# Crystals that contain molybdenum: densities of states near the Fermi level from calculation

The table lists the calculated densities of states near the Fermi level of 10 crystals that contain molybdenum, obtained at the LAK level with VASP. Before these calculations, the crystal structures had been relaxed with rev-vdW-DF2. Unlike the other columns, the mean atomic mass required no calculation beyond the formula.

```
crystal	mean atomic mass (u)	DOS within 0.2 eV of the Fermi level (states/eV per atom)
MoSnSe4 (P-6m2)	88	0.175
HfMoSnSe6 (P3m1)	96	0.208
Ti2MoSe4S2 (P3m1)	64	0.260
MoTe2 (CdI2 type)	117	0.327
ReMoS4 (P-6m2)	68	0.334
MoSnTe4 (P-6m2)	121	0.341
MoS2 (CdI2 type)	53	0.386
TiMoSnS6 (Cm)	51	0.413
MoSnTe4 (P3m1)	121	0.569
MoGeSnC (R3m)	75	0.800
```

No crystal in the table exceeded the density of states near the Fermi level of MoGeSnC, which came to 0.800 states/eV per atom, and none fell below the 0.175 states/eV per atom of MoSnSe4. There was no obvious pattern connecting the mean atomic mass to the density of states near the Fermi level in this set. Averaged over the 3 crystals that contain selenium, the density of states near the Fermi level came to 0.214 states/eV per atom. For the others it was 0.453 states/eV per atom.

It should be kept in mind that such calculations could not settle whether all of these crystals were makeable, as some existed only on paper.